Computed substitution energy, distance to the site's neighbours and change in volume per atom of point defects in crystals that contain tellurium

Below are 8 point defects in crystals that contain tellurium. For each one, the table shows the substitution energy, distance to the site's neighbours and change in volume per atom that come out of our PET-OMat-S calculations in UPET 0.3.1.

| crystal | crystal structure | defect | substitution energy (eV) | mean distance to neighbours (Å) | change in volume (%) |
|---|---|---|---|---|---|
| Zn2HgTe2Se | Cm | Ga-doped, +4.5% biaxial strain in the (10-10) plane, cell of 24 atoms | -0.17 | 2.6180 | -0.5 |
| Ag2HgGeTe3S | Cm | As-doped, cell of 32 atoms | 0.88 | 2.5214 | -0.7 |
| Pb4TeSeS2 | R3m | As-doped, cell of 32 atoms | 1.42 | 3.0119 | -0.5 |
| Hg3Te2Se | I-4m2 | I-doped, cell of 30 atoms | -0.38 | 3.2296 | 2.8 |
| TiRuTe | half-Heusler | As-doped, cell of 24 atoms | 0.08 | 2.6091 | -1.4 |
| MgCd2Hg2Te5 | I-4m2 | Se-doped, cell of 30 atoms | -0.04 | 2.7500 | -1.2 |
| Pb6Te5Se | P-3m1 | Sb-doped, cell of 36 atoms | 1.02 | 3.1027 | 0.3 |
| Cd4TeS3 | P3m1 | Cl-doped, cell of 32 atoms | -0.12 | 2.8868 | 1.9 |

Distance to the site's neighbours and change in volume per atom tend to move together here: a larger distance to the site's neighbours usually comes with a larger change in volume per atom. Take As-doped Pb4TeSeS2 and Cl-doped Cd4TeS3. The distance to the site's neighbours of As-doped Pb4TeSeS2 is larger, 3.0119 Å against 2.8868 Å, but its change in volume per atom, -0.5 %, is smaller than that of Cl-doped Cd4TeS3, 1.9 %. I-doped Hg3Te2Se has the largest change in volume per atom in the table, 2.8 %, and As-doped TiRuTe has the smallest, -1.4 %. Each defect is neutral, and we count its energy with atoms going to or coming from the pure elements.